# Density of states near the Fermi level and maximum atomic spin moment of crystals that contain cobalt

Below are the calculated density of states near the Fermi level and maximum atomic spin moment of 9 crystals that contain cobalt. The calculations used LDA as implemented in Quantum ESPRESSO.

```
crystal,structure,DOS within 0.2 eV of the Fermi level (states/eV per atom),max. spin moment of an atom (μB)
MnCoAgSn,F-43m,0.8,3.316
FeCoNi4Pt2,Pmmm,1.3,2.840
Ca2FeCoO6,Fm-3m,0.4,2.368
MnFeCo6,P4/mmm,1.5,2.143
Ga2Fe4Co,R-3m,0.8,2.020
NbAlCo6,P4/mmm,1.2,0.740
HfCoSi,half-Heusler,1.7,0.204
LaCo2P2,I4/mmm,0.8,0.001
SrCo2P2,I4/mmm,0.8,0.001
```

Knowing the maximum atomic spin moment of a crystal in this set says little about its density of states near the Fermi level. Of the crystals in the table, 4 contain iron. Their mean maximum atomic spin moment is 2.343 μB, against 0.852 μB for the others.

Whether every crystal considered here can be made is not something these calculations can establish, and some exist only on paper.